**Overview of substitution energy, distance to the site's neighbours, density of states near the Fermi level and change in volume per atom for point defects in crystals that contain tungsten**

For 13 point defects in crystals that contain tungsten, the table lists substitution energy, distance to the site's neighbours, density of states near the Fermi level and change in volume per atom. These are calculated values, obtained with PBEsol in Quantum ESPRESSO.

```
crystal    crystal structure                      defect  substitution energy (eV)  mean distance to neighbours (Å)  DOS within 0.4 eV of the Fermi level (states/eV per atom)  change in volume (%)
TiWCS                  P-6m2   O-doped, cell of 32 atoms                     -0.78                            2.543                                                       0.43                 -1.83
WMo2               CdI2 type  Zr-doped, cell of 27 atoms                     -0.12                            2.769                                                       0.58                  1.08
WMoN2               P6_3/mmc   P-doped, cell of 32 atoms                      2.13                            2.299                                                       0.40                  2.94
TiW2               CdI2 type  Mo-doped, cell of 27 atoms                     -0.18                            2.712                                                       0.81                 -0.15
TaWMoN3                 P3m1  Bi-doped, cell of 24 atoms                      6.45                            2.458                                                       0.47                  4.24
WN                   WC type  Mo-doped, cell of 36 atoms                     -0.63                            2.209                                                       0.50                 -0.12
WMo3N4                  Fmm2   O-doped, cell of 24 atoms                     -0.13                            2.264                                                       0.53                  0.86
W2MoN3                 P-6m2   S-doped, cell of 24 atoms                      2.26                            2.325                                                       0.53                  3.40
WSiGe                   I4mm  Sn-doped, cell of 27 atoms                      1.20                            2.730                                                       0.20                  1.79
W                        bcc   V-doped, cell of 32 atoms                     -0.44                            2.709                                                       0.45                 -0.50
TaW2Mo2C5               P3m1  Nb-doped, cell of 40 atoms                      0.18                            2.224                                                       0.33                  0.44
TiWN2                  P-6m2  Mn-doped, cell of 36 atoms                      1.08                            2.174                                                       0.32                 -0.90
TiWSi4                  F222  Ta-doped, cell of 36 atoms                      0.71                            2.817                                                       0.35                  0.45
```

- The change in volume per atom is largest for Bi-doped TaWMoN3, at 4.24 %, and smallest for O-doped TiWCS, at -1.83 %.
- There is a general tendency for the change in volume per atom to be larger where the substitution energy is higher.
- Take Mn-doped TiWN2 and O-doped WMo3N4, which do not fit: the substitution energy of Mn-doped TiWN2 is higher (1.08 eV, against -0.13 eV for O-doped WMo3N4), whilst its change in volume per atom is smaller (-0.90 %, against 0.86 %).
- Likewise, Ta-doped TiWSi4 has a substitution energy of 0.71 eV and Zr-doped WMo2 one of -0.12 eV, so the substitution energy of Ta-doped TiWSi4 is higher. Even so, the change in volume per atom of Ta-doped TiWSi4 (0.45 %) is smaller than that of Zr-doped WMo2 (1.08 %).
- The 6 crystals that contain molybdenum have a mean change in volume per atom of 2.16 %, compared with -0.18 % for the rest.

For clarity, the defects are neutral and their energies assume atoms are exchanged with the pure elements.